# Outward shift of the neighbours, maximum shift of a host atom and density of states near the Fermi level for a set of point defects in crystals that contain silicon

Calculations with PBE, carried out in the unnamed plane-wave code, give the outward shift of the neighbours, maximum shift of a host atom and density of states near the Fermi level of the 7 point defects in crystals that contain silicon listed below.

| crystal | crystal structure | defect | mean outward shift of neighbours (Å) | max. shift of a host atom (Å) | DOS within 0.4 eV of the Fermi level (states/eV per atom) |
|---|---|---|---|---|---|
| NiPtSi2 | Pmn2_1 | Si-on-Pt antisite, cell of 32 atoms | −0.006 | 0.189 | 0.4 |
| Pt8Si5Ge3 | Pm | Ge vacancy (next to 1 Ge, 6 Pt and 1 Si), cell of 31 atoms | −0.042 | 0.194 | 0.3 |
| Ta3SiGe5 | C2 | Ge vacancy (next to 5 Ge and 5 Ta), cell of 26 atoms | −0.042 | 0.193 | 0.3 |
| TiSiGe | C2/c | Ti vacancy, cell of 35 atoms | −0.042 | 0.192 | 0.4 |
| Pd2Pt2Si3Ge | Pm | Pt vacancy (next to 2 Ge, 4 Pd and 4 Si), cell of 31 atoms | −0.095 | 0.207 | 0.3 |
| GdScSi2 | Amm2 | Si vacancy (site 2 of 2), cell of 27 atoms | −0.178 | 0.235 | 0.7 |
| SnGeSiC | Pm | Si vacancy (next to 4 Ge), cell of 23 atoms | −0.493 | 1.520 | 0.2 |

A tendency can be seen for the maximum shift of a host atom to be smaller in crystals whose outward shift of the neighbours is larger. At one end of the range lies the Si-on-Pt antisite in NiPtSi2, with an outward shift of the neighbours of −0.006 Å. At the other lies the Si vacancy in SnGeSiC, with −0.493 Å.